## The minimum direct gap and density of crystals that contain selenium

The table below holds the minimum direct gap and density of 6 crystals that contain selenium, obtained from MN15 calculations performed in VASP.

| crystal | minimum direct gap (eV) | density (g/cm³) |
|---|---|---|
| MgSe (wurtzite) | 4.714 | 3.2 |
| LiAlCd2Se4 (I-42m) | 3.819 | 4.6 |
| AlCd2AgSe4 (I-42m) | 3.076 | 5.3 |
| AlCd2AuSe4 (I-42m) | 2.547 | 6.1 |
| AgBiSe2 (R3m) | 3.551 | 6.8 |
| ZrSeO (P4/nmm) | 2.957 | 7.0 |

Crystals with a higher density tend to have a smaller minimum direct gap. AgBiSe2 departs from this trend: its density of 6.8 g/cm³ exceeds the 5.3 g/cm³ of AlCd2AgSe4, yet its minimum direct gap of 3.551 eV is larger than the 3.076 eV of AlCd2AgSe4. MgSe has the largest minimum direct gap in the table at 4.714 eV, while AlCd2AuSe4 has the smallest at 2.547 eV.